For 15 crystals of two elements, the table gives the band gaps as calculated with LDA in ABINIT 10.8.3. Before these calculations, the structures were relaxed with PBEsol. The mean atomic mass requires no calculation of the crystal. It follows from the formula alone.

| crystal | structure | band gap (eV) | mean atomic mass (u) |
|---|---|---|---|
| AlNi | CsCl type | 0.00 | 43 |
| ReW3 | Immm | 0.00 | 184 |
| AlRu | P2_13 | 0.00 | 64 |
| YIn3 | Cu3Au type | 0.00 | 108 |
| MnBi | NiAs type | 0.00 | 132 |
| NbAl3 | I4/mmm | 0.00 | 43 |
| BaSi2 | P6/mmm | 0.00 | 64 |
| ZnO | wurtzite | 0.79 | 41 |
| SnO2 | P6_422 | 1.83 | 50 |
| TiO2 | I4_1/amd | 2.07 | 27 |
| BeTe | wurtzite | 2.16 | 68 |
| Li2S | antifluorite | 3.17 | 15 |
| TiO2 | P6_3/mmc | 3.29 | 27 |
| MgH2 | rutile | 3.34 | 9 |
| ZrO2 | Pca2_1 | 3.81 | 41 |

Averaged over the 3 crystals that contain aluminium, the band gap is 0.00 eV. Over the remaining crystals it is 1.71 eV. As a tendency, the mean atomic mass is lower in those crystals whose band gap is larger. Compare BeTe and AlNi: the first has the larger band gap, 2.16 eV against 0.00 eV, but its mean atomic mass is higher, 68 u against 43 u. The comparison of ZrO2 with Li2S gives one more exception. The band gap is larger for ZrO2 (3.81 eV) than for Li2S (3.17 eV), whereas ZrO2's mean atomic mass of 41 u is higher than the 15 u found for Li2S. Measured band gaps usually exceed those calculated with LDA.